### Palladium vacancies in crystals that contain platinum, defect formation energy and outward shift of the neighbours

Values for defect formation energy and outward shift of the neighbours of 7 palladium vacancies in crystals that contain platinum come from PBE calculations run in VASP 6.6.1.

```
crystal     crystal structure                                                               defect  defect formation energy (eV)  mean outward shift of neighbours (Å)
Pd2Pt                   P-3m1                 Pd vacancy (next to 9 Pd and 3 Pt), cell of 23 atoms                          1.02                                -0.028
PdPt                   P4/mmm                                         Pd vacancy, cell of 31 atoms                          1.02                                -0.056
Pd3Pt              Cu3Au type                                         Pd vacancy, cell of 31 atoms                          1.08                                -0.053
Pd5PtSi3                 Amm2                           Pd vacancy (site 2 of 3), cell of 35 atoms                          1.43                                -0.042
PdPt3Si4                   Pm                                         Pd vacancy, cell of 31 atoms                          1.63                                -0.107
PdPtSi2                P2_1/m                                         Pd vacancy, cell of 31 atoms                          1.69                                -0.101
PdPt2IrSi4                 Pm  Pd vacancy, +2% biaxial strain in the (001) plane, cell of 31 atoms                          2.19                                -0.084
```

Averaged over the 4 crystals that contain silicon, the defect formation energy is 1.73 eV, against 1.04 eV for the rest. Where the defect formation energy is higher, the outward shift of the neighbours is mostly smaller. An exception: the Pd vacancy in Pd5PtSi3 has a higher defect formation energy than the Pd vacancy in PdPt (1.43 eV, 1.02 eV), and still its outward shift of the neighbours is larger (-0.042 Å, -0.056 Å). All defects are in the neutral state, with energies referenced to the pure elements as the source and sink of atoms.